# Calculated values of volume per atom, density and formation energy, crystals of space group P4/nmm

Values of volume per atom, density and formation energy were calculated for 10 crystals of space group P4/nmm using PBEsol in VASP 6.6.1 and are tabulated here.

```
crystal     volume per atom (Å³)  density (g/cm³)  formation energy (eV/atom)
SrPd2As2                    19.5             7.69                       -0.80
Lu2BiAs                     28.7             9.18                       -0.67
SrHF                        16.1             3.69                       -2.26
BaSrHfTiO6                  13.2             6.89                       -3.35
CaGeBO                      13.9             4.17                       -1.11
HfTiH4                       7.7             8.25                       -0.59
Na2ScBiSb                   30.2             4.63                       -0.15
MgZnCd4N4                   14.7             6.72                        0.36
BaGa2CdPd                   22.5             7.31                       -0.51
SrMnBi2                     28.4             8.20                       -0.33
```

The data give no clear connection between formation energy and density. The density ranges from 3.69 g/cm³ for SrHF to 9.18 g/cm³ for Lu2BiAs.